I used VASP with PBE to calculate the density, mean nearest-neighbour distance and minimum direct gap for 16 crystals of space group P2_1. The table gives the values I obtained. Unlike the other columns, the mean atomic mass comes from the formula and not from the calculations.

```
crystal    mean atomic mass (u)  density (g/cm³)  mean nearest-neighbour distance (Å)  minimum direct gap (eV)
TiSiN2O                    24.0              2.8                                1.722                      2.4
CsAsH2O4                   34.2              3.3                                1.506                      3.9
HfSiO4                     45.1              3.5                                1.731                      4.7
MgZnSi2N4                  25.2              3.9                                1.832                      3.9
KBiP2Se6                   78.4              4.4                                2.393                      1.9
ZnTl2Cl4                   88.0              4.5                                2.555                      4.0
NaBiP2Se6                  76.8              4.7                                2.360                      1.8
ZnTl2Br4                  113.4              5.2                                2.696                      3.6
YAlInN3                    45.5              5.2                                2.014                      2.1
ZnTl2I4                   140.2              5.4                                2.891                      3.0
WMoO6                      47.0              5.4                                1.788                      1.3
ScTaO4                     48.3              7.2                                2.027                      3.2
HfTiO4                     48.4              7.4                                1.993                      2.6
LuNbO4                     55.3              7.8                                2.018                      3.0
LuTaO4                     70.0              9.9                                2.039                      3.4
GaOs2P                    120.3             13.8                                2.355                      0.3
```

When I compared the mean nearest-neighbour distance with the mean atomic mass, a larger mean nearest-neighbour distance was most of the time linked to a higher mean atomic mass. An example that breaks the pattern is MgZnSi2N4 compared with HfSiO4. Its mean nearest-neighbour distance (1.832 Å) is larger than that of HfSiO4 (1.731 Å), and still its mean atomic mass (25.2 u) is lower than the 45.1 u of HfSiO4. Of all the crystals in the table, ZnTl2I4 has the largest mean nearest-neighbour distance (2.891 Å) and CsAsH2O4 the smallest (1.506 Å). For ZnTl2Cl4 2.555 Å, ZnTl2Br4 2.696 Å, ZnTl2I4 2.891 Å, where only one element changes down a group, I found that the mean nearest-neighbour distance goes up with each step.